Values of minimum optical phonon frequency, elastic constant C33, elastic constant C12 and Poisson's ratio were computed with PET-OMat-S+D3(BJ) in UPET for 16 crystals that contain tellurium. They are listed below.

\begin{tabular}{lrrrrr}
\hline
crystal & structure & min. optical phonon at Γ (cm⁻¹) & C33 (GPa) & C12 (GPa) & Poisson's ratio \\
\hline
MoTeS & R3m & 159 & 95.8 & 46 & 0.28 \\
ZnBeTeSe & P3m1 & 55 & 136.9 & 43 & 0.28 \\
ScSbTe2S & R3m & 54 & 63.7 & 28 & 0.24 \\
BiSbTe3 & R3m & 43 & 41.9 & 19 & 0.29 \\
In2GeTe & I-42d & 37 & 59.1 & 33 & 0.30 \\
WMoTe2S2 & P-6m2 & 31 & 76.6 & 48 & 0.23 \\
Cu2HgGeTe4 & I-42m & 28 & 62.2 & 46 & 0.35 \\
MoTeSe & P-6m2 & 28 & 74.5 & 44 & 0.24 \\
MgCd4TeS4 & I-4m2 & 26 & 59.4 & 36 & 0.38 \\
Al4TeSe2S & R3m & 22 & 33.8 & 20 & 0.24 \\
MgZnCd2Te4 & P3m1 & 22 & 73.8 & 34 & 0.36 \\
Mg3Zn3Te5S & P3m1 & 21 & 81.8 & 38 & 0.34 \\
InTe & P-6m2 & 19 & 35.9 & 20 & 0.27 \\
Mo4Te3Se4S & P3m1 & 18 & 69.1 & 49 & 0.25 \\
GaTlTeSe & P-6m2 & 17 & 46.3 & 20 & 0.26 \\
Hg3TeSeS & P3m1 & 11 & 77.1 & 38 & 0.38 \\
\hline
\end{tabular}

There is a tendency for the elastic constant C33 to be higher in crystals whose elastic constant C12 is higher. One exception is Mo4Te3Se4S. Its elastic constant C12 is higher than that of ZnBeTeSe (49 GPa against 43 GPa), but its elastic constant C33, 69.1 GPa, is lower than that of ZnBeTeSe, 136.9 GPa. The elastic constant C33 ranges from 33.8 GPa for Al4TeSe2S to 136.9 GPa for ZnBeTeSe.